# Minimum direct gaps of crystals that contain sulfur

The table holds calculated minimum direct gaps of 17 crystals that contain sulfur. Method: optB88-vdW. Program: SIESTA. These calculations start from structures relaxed with another method, PBE. No calculation is needed for the mean atomic mass. The formula gives it. Limitation: the calculations do not establish that each crystal can be made. Some are purely hypothetical.

| crystal | mean atomic mass (u) | minimum direct gap (eV) |
|---|---|---|
| ZrSnSe2S2 (C2) | 72 | 0.97 |
| MgHg3SeS3 (Pm) | 100 | 0.19 |
| LiScS2 (R3m) | 29 | 2.57 |
| LiScS2 (R-3m) | 29 | 2.38 |
| MgCdC2S6 (R-3) | 35 | 1.35 |
| CdHgC2S6 (R-3) | 53 | 1.02 |
| GeSn4Te4S (R3m) | 109 | 0.43 |
| NaCuH2S2 (Pccm) | 25 | 1.74 |
| NaLiH2S2 (Pccm) | 16 | 3.39 |
| KNaH2S2 (Pccm) | 21 | 2.93 |
| LiAlS2 (R3m) | 25 | 1.62 |
| NaS (P-62m) | 28 | 1.70 |
| MgCdS2 (P3m1) | 50 | 1.98 |
| NaAgH2S2 (Pccm) | 33 | 2.03 |
| LiInS2 (R3m) | 46 | 0.61 |
| LiGaS2 (R3m) | 35 | 0.63 |
| LiGaS2 (I-42d) | 35 | 2.82 |

The minimum direct gap is largest for NaLiH2S2 (3.39 eV) and smallest for MgHg3SeS3 (0.19 eV). A higher mean atomic mass mostly goes with a smaller minimum direct gap. LiGaS2 (I-42d) does not follow this. Its mean atomic mass is higher than that of LiAlS2, 35 u against 25 u. Yet its minimum direct gap is larger: 2.82 eV against 1.62 eV. The crystals that contain hydrogen number 4. Their minimum direct gap is 2.52 eV on average, against 1.41 eV for the others.